# Films with (111) faces: calculated mean nearest-neighbour distance and surface energy

For 10 films with (111) faces, the table shows the mean nearest-neighbour distance and surface energy. These were obtained from SevenNet-0 calculations in SevenNet 0.13.0.

| crystal | crystal structure | film | mean nearest-neighbour distance (Å) | surface energy (J/m²) |
|---|---|---|---|---|
| PbF2(111) | fluorite | 6.9 Å | 2.43 | 0.19 |
| SrBi3(111) | Cu3Au type | 5.8 Å | 3.38 | 0.23 |
| PdSe2(111) | Pa-3 | 7.3 Å | 2.46 | 0.23 |
| MgCd3(111) | Cu3Au type | 5.1 Å | 3.13 | 0.41 |
| In2Pt(111) | antifluorite | 18.7 Å | 2.79 | 0.52 |
| LaIn3(111) | Cu3Au type | 5.5 Å | 3.23 | 0.53 |
| InAg3(111) | Cu3Au type | 9.8 Å | 2.97 | 0.57 |
| Au(111) | fcc | 11.8 Å | 2.95 | 0.72 |
| FeNi3(111) | Cu3Au type | 8.1 Å | 2.45 | 1.66 |
| NiMo3(111) | Cu3Au type | 4.4 Å | 2.58 | 2.04 |

The data give no clear trend between the surface energy and the mean nearest-neighbour distance. The surface energy of NiMo3(111) is 2.04 J/m², the highest in the table. The surface energy of PbF2(111) is 0.19 J/m², the lowest.